For 15 crystals that contain oxygen we have calculated the maximum zone-centre phonon frequency without LO shift, bulk modulus and formation energy with SevenNet-0, and the runs were done in SevenNet 0.13.0. The results are tabulated below.

\begin{tabular}{lrrrr}
\hline
crystal & structure & max. phonon at Γ, no LO shift (cm⁻¹) & bulk modulus (GPa) & formation energy (eV/atom) \\
\hline
LaLu5Al2O12 & Cm & 730.16 & 139 & -3.5055 \\
Hf2TiNbO8 & Pmmm & 719.89 & 206 & -3.1316 \\
BaNaTa2O6 & P4/mmm & 659.43 & 178 & -2.8009 \\
Sr2ZrSnO6 & C2/m & 734.23 & 146 & -2.7831 \\
KLiTa2O6 & Cmmm & 893.57 & 136 & -2.6485 \\
HfGeO4 & Pc & 748.41 & 186 & -2.5913 \\
Mg4ZnCdO6 & P-3m1 & 584.26 & 151 & -2.1947 \\
Ba2TeO5 & C2/c & 665.39 & 78 & -2.0987 \\
Mg2Zn5O7 & Cm & 549.61 & 125 & -1.8050 \\
HfTiSO & P3m1 & 386.94 & 100 & -1.7266 \\
SiSn2PbO8 & P2 & 721.48 & 177 & -1.5918 \\
MgCuO2 & Pmn2\_1 & 507.91 & 109 & -1.5169 \\
Mg3N2O8 & P2\_1/c & 977.62 & 74 & -1.2563 \\
Zn2CdCuO4 & Pm & 499.07 & 117 & -1.0571 \\
Na5In3O4 & I4/mmm & 379.04 & 32 & -0.9932 \\
\hline
\end{tabular}

For bulk modulus, the extremes are Hf2TiNbO8 at 206 GPa and Na5In3O4 at 32 GPa, the former being the highest and the latter the lowest in the set. There is a general tendency in the table for a higher bulk modulus to go with a lower formation energy, although it does not hold for every pair.

Compare HfGeO4 and LaLu5Al2O12. Although HfGeO4 has the higher bulk modulus (186 GPa, with 139 GPa for LaLu5Al2O12), its formation energy is higher, at -2.5913 eV/atom against -3.5055 eV/atom. Taking only the 3 crystals that contain hafnium gives a mean bulk modulus of 164 GPa. The rest of the table gives 122 GPa. Although the bulk modulus of BaNaTa2O6 (178 GPa) is close to that of SiSn2PbO8 (177 GPa), the formation energy is quite different, -2.8009 eV/atom for BaNaTa2O6 and -1.5918 eV/atom for SiSn2PbO8.